The following table gives the density of states near the Fermi level, distance to the site's neighbours and change in volume per atom of 9 point defects in crystals that contain indium, as calculated with LDA in GPAW.

```
crystal	crystal structure	defect	DOS within 0.4 eV of the Fermi level (states/eV per atom)	mean distance to neighbours (Å)	change in volume (%)
Al5InAs6	P-3m1	20% Pb	0.337	3.0891	7.3
In3Sb2P	P3m1	25% Ge	0.210	2.6183	-3.3
Hf2InC	P6_3/mmc	25% Ta	0.313	2.1828	-3.3
GaInSb2	R3m	25% Sn	0.178	2.8182	1.6
GaInBi2	P-4m2	25% Sn	0.318	3.2608	2.5
Li5InTl	R3m	Cd-doped, cell of 28 atoms	0.332	2.9924	-0.2
GaInSbAs	P3m1	S-doped, cell of 36 atoms	0.170	2.5822	0.4
InBi	P4/nmm	25% Sn	0.435	3.1400	-3.7
Al3InC3	P-6m2	16.7% Sn	0.206	2.1359	3.8
```

The distance to the site's neighbours ranged from 2.1359 Å for Al3InC3 with 16.7% Sn to 3.2608 Å for GaInBi2 with 25% Sn. A tendency was apparent for the distance to the site's neighbours to be larger in crystals whose density of states near the Fermi level was higher.

A comparison of Hf2InC with 25% Ta and GaInSb2 with 25% Sn gave a contrary result: Hf2InC with 25% Ta had a higher density of states near the Fermi level (0.313 states/eV per atom, against 0.178 states/eV per atom for GaInSb2 with 25% Sn), but its distance to the site's neighbours was smaller (2.1828 Å, against 2.8182 Å). Al5InAs6 with 20% Pb and GaInBi2 with 25% Sn also departed from the tendency: the density of states near the Fermi level of Al5InAs6 with 20% Pb was higher (0.337 states/eV per atom compared with 0.318 states/eV per atom), but its distance to the site's neighbours (3.0891 Å) was smaller than the distance to the site's neighbours of GaInBi2 with 25% Sn (3.2608 Å). Although the density of states near the Fermi level of Hf2InC with 25% Ta, 0.313 states/eV per atom, was close to that of GaInBi2 with 25% Sn, 0.318 states/eV per atom, their distance to the site's neighbours differed markedly, at 2.1828 Å and 3.2608 Å.